**Maximum shift of a host atom, defect formation energy and outward shift of the neighbours for a set of point defects in crystals that contain silicon**

The table lists the maximum shift of a host atom, defect formation energy and outward shift of the neighbours of 11 point defects in crystals that contain silicon, calculated with PBEsol in VASP.

```json
[
  {"crystal": "Si11C", "crystal structure": "Cm", "defect": "Si vacancy (site 2 of 11), cell of 35 atoms", "max. shift of a host atom (Å)": 0.71, "defect formation energy (eV)": 2.462, "mean outward shift of neighbours (Å)": -0.387},
  {"crystal": "HfSi3Ge2N8", "crystal structure": "C2", "defect": "Ge vacancy, cell of 27 atoms", "max. shift of a host atom (Å)": 1.17, "defect formation energy (eV)": 5.213, "mean outward shift of neighbours (Å)": -0.290},
  {"crystal": "PtRuRe2Si2", "crystal structure": "Pmn2_1", "defect": "Pt vacancy, cell of 23 atoms", "max. shift of a host atom (Å)": 0.34, "defect formation energy (eV)": 1.585, "mean outward shift of neighbours (Å)": -0.276},
  {"crystal": "SnSiO4", "crystal structure": "Cmmm", "defect": "O vacancy (4-fold site), +1.5% biaxial strain in the (010) plane, cell of 23 atoms", "max. shift of a host atom (Å)": 0.78, "defect formation energy (eV)": 3.783, "mean outward shift of neighbours (Å)": -0.212},
  {"crystal": "NiSi3P4", "crystal structure": "I-42m", "defect": "Si vacancy (site 1 of 2), cell of 31 atoms", "max. shift of a host atom (Å)": 0.22, "defect formation energy (eV)": 2.304, "mean outward shift of neighbours (Å)": -0.205},
  {"crystal": "LaRhSi3", "crystal structure": "I4mm", "defect": "Rh vacancy, cell of 24 atoms", "max. shift of a host atom (Å)": 0.18, "defect formation energy (eV)": 3.526, "mean outward shift of neighbours (Å)": -0.090},
  {"crystal": "TlPt5Si", "crystal structure": "P4/mmm", "defect": "Tl vacancy, +2.25% biaxial strain in the (001) plane, cell of 27 atoms", "max. shift of a host atom (Å)": 0.13, "defect formation energy (eV)": 2.522, "mean outward shift of neighbours (Å)": -0.077},
  {"crystal": "CoIrSi4", "crystal structure": "P4/mmm", "defect": "Ir vacancy, cell of 23 atoms", "max. shift of a host atom (Å)": 0.06, "defect formation energy (eV)": 2.984, "mean outward shift of neighbours (Å)": -0.060},
  {"crystal": "W2Si3Ge", "crystal structure": "Pm", "defect": "Si-on-W antisite (next to 2 Ge and 8 Si), cell of 24 atoms", "max. shift of a host atom (Å)": 0.19, "defect formation energy (eV)": 4.359, "mean outward shift of neighbours (Å)": 0.022},
  {"crystal": "Si2GeSnO8", "crystal structure": "C2", "defect": "Ge-on-Si antisite, cell of 24 atoms", "max. shift of a host atom (Å)": 0.15, "defect formation energy (eV)": 3.484, "mean outward shift of neighbours (Å)": 0.118},
  {"crystal": "Si6GeC5", "crystal structure": "Pmm2", "defect": "Ge-on-C antisite (site 3 of 3), cell of 48 atoms", "max. shift of a host atom (Å)": 0.31, "defect formation energy (eV)": 2.975, "mean outward shift of neighbours (Å)": 0.296}
]
```

Where the outward shift of the neighbours is larger, the maximum shift of a host atom is usually smaller. The tendency does not hold for the Ge-on-C antisite in Si6GeC5 and the Tl vacancy in TlPt5Si. The outward shift of the neighbours of the Ge-on-C antisite in Si6GeC5 is larger, 0.296 Å against -0.077 Å, but its maximum shift of a host atom, 0.31 Å, is larger than that of the Tl vacancy in TlPt5Si, 0.13 Å. At 1.17 Å, the maximum shift of a host atom of the Ge vacancy in HfSi3Ge2N8 is the largest in the set. That of the Ir vacancy in CoIrSi4, 0.06 Å, is the smallest.

Defect energies are for neutral defects, with atoms exchanged with the pure elements.